The table lists the bulk modulus and Young's modulus of 9 crystals of three elements, all calculated with PET-OMAD-S in UPET 0.3.1.

```
crystal    structure  bulk modulus (GPa)  Young's modulus (GPa)
BaIF          P4/nmm                  29                  33.88
Na2Ag3Cl5       C2/m                  40                  32.60
ZnSiSb2         P3m1                  52                  51.81
InCuSn          P4mm                  57                  13.94
CdHg2S3           Cm                  59                  41.42
Ga3AlAs4       Pm-3m                  76                  68.14
InAlN2        Pmc2_1                 161                 197.63
Mg3ScB8       P6/mmm                 162                 321.56
HfTa4C5         R-3m                 291                 420.00
```

Of the crystals in the table, HfTa4C5 had the highest bulk modulus, at 291 GPa, and BaIF the lowest, at 29 GPa. In most cases, a higher Young's modulus went with a higher bulk modulus. BaIF and InCuSn went against this. With a Young's modulus of 33.88 GPa, BaIF exceeded InCuSn, at 13.94 GPa, yet the bulk modulus of BaIF was 29 GPa and thus lower than the 57 GPa of InCuSn.